The minimum direct gaps of crystals that contain zinc

Using VASP 6.6.1 at the G0W0@r2SCAN level, we obtain the minimum direct gaps for 8 crystals that contain zinc. The table below summarizes them. Before these calculations, we relax the crystal structures with r2SCAN. The mean atomic mass does not come from the calculations. It follows directly from the formula.

| crystal | minimum direct gap (eV) | mean atomic mass (u) |
|---|---|---|
| Zn2SeS (I-42d) | 3.074 | 60.45 |
| MgZn3Se4 (P3m1) | 2.863 | 67.04 |
| ZnTe (wurtzite) | 2.489 | 96.49 |
| ZnCd3S4 (I-42m) | 2.470 | 66.36 |
| ZnCd5S6 (P3m1) | 2.181 | 68.32 |
| ZnCd5Te6 (P3m1) | 1.662 | 116.09 |
| ZnCd5Se6 (P3m1) | 1.514 | 91.77 |
| ZnTe (P6_422) | 1.478 | 96.49 |

- As a rule, though not without exception, the crystals with the larger minimum direct gap show the lower mean atomic mass.
- ZnTe (wurtzite) and ZnCd5S6 depart from the trend. With a minimum direct gap of 2.489 eV, ZnTe (wurtzite) exceeds ZnCd5S6 (2.181 eV), yet the mean atomic mass of ZnTe (wurtzite), 96.49 u, is higher than that of ZnCd5S6, 68.32 u.
- We find no steady trend in the minimum direct gap when a single element moves down its group: ZnCd5S6 2.181 eV, ZnCd5Se6 1.514 eV, ZnCd5Te6 1.662 eV.
- A mean minimum direct gap of 2.575 eV characterizes the 3 crystals that contain sulfur, compared with 2.001 eV for the others.